**Formation energy, shear modulus and net spin moment per atom for a set of crystals of space group Cmmm**

The formation energy, shear modulus and net spin moment per atom of 9 crystals of space group Cmmm were calculated with PBEsol in VASP, and the results are collected in the following table. No calculation is needed for the mean atomic mass, which follows from the composition given by the formula.

| crystal | formation energy (eV/atom) | shear modulus (GPa) | mean atomic mass (u) | net moment per atom (μB) |
|---|---|---|---|---|
| MgMnF4 | −2.906 | 36 | 26 | 0.83 |
| MgNiF4 | −2.601 | 46 | 26 | 0.33 |
| NbMnO4 | −2.298 | 76 | 35 | 0.67 |
| NaCoF4 | −2.100 | 21 | 26 | 0.67 |
| CdCoF4 | −1.873 | 27 | 41 | 0.50 |
| FeNiF4 | −1.760 | 33 | 32 | 1.00 |
| HfTi2CrN4 | −1.584 | 186 | 48 | 0.12 |
| FeCo | 0.015 | 97 | 57 | 2.14 |
| MnFe3 | 0.036 | 107 | 56 | 1.78 |

No crystal in the table exceeds the shear modulus of HfTi2CrN4 (186 GPa), and none falls below that of NaCoF4 (21 GPa). Mean atomic mass and shear modulus are positively correlated in this set: crystals whose mean atomic mass is higher mostly have a higher shear modulus. CdCoF4 and MgNiF4 run counter to this tendency. With 41 u, CdCoF4 has a higher mean atomic mass than MgNiF4 with 26 u, but a lower shear modulus: 27 GPa compared with 46 GPa. Separating the 5 crystals that contain fluorine from the others gives mean shear moduli of 33 GPa and 116 GPa, respectively.